Table of mean nearest-neighbour distance, density and band gap: crystals that contain nitrogen

For 13 crystals that contain nitrogen, the mean nearest-neighbour distance, density and band gap below were computed with r2SCAN using the unnamed plane-wave code. Unlike the other columns, the mean atomic mass is fixed by the formula.

```
crystal     structure  mean nearest-neighbour distance (Å)  mean atomic mass (u)  density (g/cm³)  band gap (eV)
B2PN            P-4m2                               1.7377                 16.65            3.173           0.68
Y3Si5N9O         Pbcm                               1.8125                 30.51            4.259           2.98
Sc3GaN4          C2/c                               2.1994                 32.58            4.952           1.09
Al2GaInN4        Aem2                               1.9263                 36.82            5.183           2.04
Ti2RuCN2         Imm2                               2.0551                 39.47            6.639           0.00
V3N            P6_322                               1.9584                 41.71            6.097           0.00
Ga5InN6          P3m1                               1.9569                 45.62            6.293           1.19
YAlIn2N4         Pmm2                               2.2241                 50.19            6.826           0.70
GeSn2N4        P2_1/m                               1.9204                 52.30            5.723           0.98
Zr3NbN4         Pm-3m                               2.2712                 52.83            7.487           0.00
ZrTa2Nb3N6       Amm2                               2.1964                 67.99           10.413           0.00
ZrWN2           P-3m1                               2.2172                 75.77           11.387           0.00
TiW2N3         I4/mmm                               2.0989                 76.26           12.368           0.00
```

The 3 crystals that contain zirconium average 0.00 eV in band gap, the others 0.97 eV. Where the density is higher, the band gap tends to be smaller. Compare Ga5InN6 and B2PN: the density is 6.293 g/cm³ against 3.173 g/cm³, so higher for Ga5InN6, but the band gap of Ga5InN6, 1.19 eV, is larger than the 0.68 eV of B2PN.